Crystals that contain gallium compared by density and volume per atom

For 8 crystals that contain gallium, the density and volume per atom were computed at the PBE+D3(BJ) level with Quantum ESPRESSO. The table gives the results. Unlike the other columns, the mean atomic mass comes from the formula and not from the calculations.

| crystal | structure | density (g/cm³) | volume per atom (Å³) | mean atomic mass (u) |
|---|---|---|---|---|
| GaInSeS | P3m1 | 4.84 | 25.38 | 73.89 |
| AlGa | Aem2 | 4.18 | 19.21 | 48.35 |
| GaSe | P6_3/mmc | 5.03 | 24.55 | 74.35 |
| Ga4TeSeS2 | P3m1 | 4.74 | 24.07 | 68.70 |
| GaSb | wurtzite | 5.52 | 28.79 | 95.74 |
| GaAs | wurtzite | 5.23 | 22.97 | 72.32 |
| AlGaB2As2N2 | Pmm2 | 4.01 | 15.32 | 37.02 |
| GaAlN2 | Pmn2_1 | 4.71 | 10.99 | 31.18 |

The table shows a tendency for the volume per atom to rise along with the mean atomic mass. Compare GaSe and GaInSeS: the mean atomic mass is 74.35 u for GaSe and 73.89 u for GaInSeS, while the volume per atom is 24.55 Å³ and 25.38 Å³. Against the tendency, the volume per atom of GaSe is smaller. GaSb reaches the largest volume per atom in the table (28.79 Å³), while GaAlN2 has the smallest (10.99 Å³).